The following 6 sheets that contain phosphorus were calculated with r2SCAN+D3(BJ) in VASP, and the table reports their band gap, ionisation energy and electron affinity. Before these calculations, all structures were relaxed with PBE+D3(BJ).

```
crystal           form  band gap (eV)  ionisation energy (eV)  electron affinity (eV)
AsP           2 layers           0.43                   4.558                   4.130
SiP2          2 layers           1.24                   5.403                   4.158
AlB3P2N2  single layer           1.95                   5.469                   3.520
P2Se3         2 layers           1.87                   5.520                   3.651
Ge2AsP    single layer           1.86                   5.650                   3.790
ZnPS3         3 layers           2.64                   6.286                   3.645
```

The band gaps range from 0.43 eV for AsP to 2.64 eV for ZnPS3. In general, the band gap falls as the electron affinity rises, though not in every case. SiP2 and AsP run counter to this tendency. SiP2 has the larger electron affinity of the two, 4.158 eV against 4.130 eV, but a larger band gap, 1.24 eV against 0.43 eV.